Calculated maximum shift of a host atom, defect formation energy and outward shift of the neighbours across point defects in crystals that contain silicon

The table below lists maximum shift of a host atom, defect formation energy and outward shift of the neighbours for 7 point defects in crystals that contain silicon, all calculated with PET-OMat-S in UPET.

```
crystal     crystal structure                                                      defect  max. shift of a host atom (Å)  defect formation energy (eV)  mean outward shift of neighbours (Å)
SiGe3                   P-6m2                  Ge vacancy (site 3 of 3), cell of 31 atoms                            0.2                         2.417                                 -0.16
HfCoNiSi2                C2/m  Si vacancy (next to 1 Co, 3 Ni and 1 Si), cell of 29 atoms                            0.2                         2.508                                 -0.12
SiGe7Sn2                  R3m                  Ge vacancy (site 6 of 7), cell of 29 atoms                            0.3                         2.416                                 -0.20
Si                   P6_3/mmc                                Si vacancy, cell of 35 atoms                            0.2                         3.651                                 -0.17
Si4Ge3Sn3                 R3m                 Sn vacancy (next to 4 Ge), cell of 29 atoms                            0.6                         1.517                                 -0.55
ZrTiPd2Si4                 Pm                  Si vacancy (site 2 of 4), cell of 31 atoms                            0.4                         0.845                                 -0.07
Si5GeC4                  Imm2                  Si vacancy (next to 2 C), cell of 29 atoms                            0.4                         0.961                                  0.22
```

- There is a clear tendency in the table for a larger maximum shift of a host atom to come with a lower defect formation energy.
- Look at the Sn vacancy in Si4Ge3Sn3 and the Si vacancy in ZrTiPd2Si4 to see that the rule is not strict: the Sn vacancy in Si4Ge3Sn3 has a larger maximum shift of a host atom (0.6 Å against 0.4 Å), but a higher defect formation energy (1.517 eV against 0.845 eV).
- At one end of the defect formation energy range we find the Si vacancy in Si with 3.651 eV, and at the other end the Si vacancy in ZrTiPd2Si4 with 0.845 eV.

All defects here are neutral. Their energies refer to atoms exchanged with the pure elements.